### A look at density and mean nearest-neighbour distance across crystals with the cubic perovskite structure

Below you'll find the density and mean nearest-neighbour distance of 11 crystals with the cubic perovskite structure. Everything was calculated in VASP 6.6.1 at the r2SCAN level. Just to be clear, the mean atomic mass comes from the formula, not from the calculations.

\begin{tabular}{lrrr}
\hline
crystal & density (g/cm³) & mean nearest-neighbour distance (Å) & mean atomic mass (u) \\
\hline
CaMnO3 & 4.59 & 2.018 & 28.6 \\
CaPdH3 & 4.89 & 2.005 & 29.9 \\
TiZnO3 & 4.85 & 2.062 & 32.2 \\
MgSnO3 & 5.02 & 2.156 & 38.2 \\
MgTaO3 & 6.70 & 2.151 & 50.7 \\
SrSnO3 & 6.29 & 2.200 & 50.9 \\
BaGeO3 & 7.11 & 2.123 & 51.6 \\
AgSbO3 & 7.62 & 2.125 & 55.5 \\
RbHgH3 & 6.67 & 2.252 & 57.8 \\
LaInO3 & 7.06 & 2.241 & 60.3 \\
RbSnBr3 & 3.76 & 3.147 & 88.8 \\
\hline
\end{tabular}

In most cases, a crystal with a larger mean nearest-neighbour distance also has a higher mean atomic mass. MgSnO3 and BaGeO3 don't follow the trend. The mean nearest-neighbour distance of MgSnO3 is 2.156 Å, that of BaGeO3 2.123 Å, yet MgSnO3 has the lower mean atomic mass: 38.2 u against 51.6 u. Of all the crystals listed, RbSnBr3 comes out with the largest mean nearest-neighbour distance, 3.147 Å, while CaPdH3 has the smallest, 2.005 Å.